### Table of density of states near the Fermi level and distance to the site's neighbours for point defects in crystals that contain antimony

We calculated the density of states near the Fermi level and distance to the site's neighbours of 9 point defects in crystals that contain antimony with HSE06. The calculations were run in the unnamed plane-wave code. The results are in the table.

```
crystal    crystal structure                      defect  DOS within 0.4 eV of the Fermi level (states/eV per atom)  mean distance to neighbours (Å)
Cu3SbS4                I-42m                     6.25% N                                                       0.25                             1.98
AuSnSb                 P2_13  Ge-doped, cell of 24 atoms                                                       0.33                             2.67
ZrHfSbAs              P6_3mc  Ta-doped, cell of 32 atoms                                                       0.23                             2.76
ScPd6Sb               P4/mmm  As-doped, cell of 32 atoms                                                       0.31                             2.80
In7Sb2As5               C2/m   S-doped, cell of 28 atoms                                                       0.37                             2.84
Ti2SbP              P6_3/mmc                    12.5% Cd                                                       0.38                             2.91
Sb                      R-3m                    6.25% Au                                                       0.33                             2.97
CuSn2Sb3                  Cc  Bi-doped, cell of 36 atoms                                                       0.12                             2.99
InSb                    Cmcm                    16.7% Ga                                                       0.30                             3.18
```

Looking at the density of states near the Fermi level and the distance to the site's neighbours together, we find no clear relation between them.